**Crystals that contain nitrogen: calculated band gaps**

For this numerical experiment the band gaps of 7 crystals that contain nitrogen were calculated with GLLB-SC, using GPAW 26.7.0, and the results are collected in the following table. The geometries entering the calculations had been obtained earlier by relaxation with PBE. The column giving the mean atomic mass is determined by the formula of each crystal rather than by the calculations.

```
crystal    structure  mean atomic mass (u)  band gap (eV)
Zr3Sn3N8          R3                    53            2.3
TaNO          P2_1/c                    70            3.5
Si2GeN4           Pm                    26            5.4
ScGa2InN4         Pm                    44            2.6
AlNO4            I-4                    17            9.4
Li2HfN2        P-3m1                    44            3.6
Ge3Sn3N8         P-6                    49            1.7
```

- The band gap spans a range from 1.7 eV for Ge3Sn3N8 up to 9.4 eV for AlNO4.
- The band gap and the mean atomic mass broadly move in opposite directions, so that crystals whose band gap is larger usually have a lower mean atomic mass.
- An exception to the trend appears when TaNO is compared with Ge3Sn3N8. The band gap of TaNO, 3.5 eV, is larger than that of Ge3Sn3N8, 1.7 eV, and still its mean atomic mass is higher, 70 u against 49 u.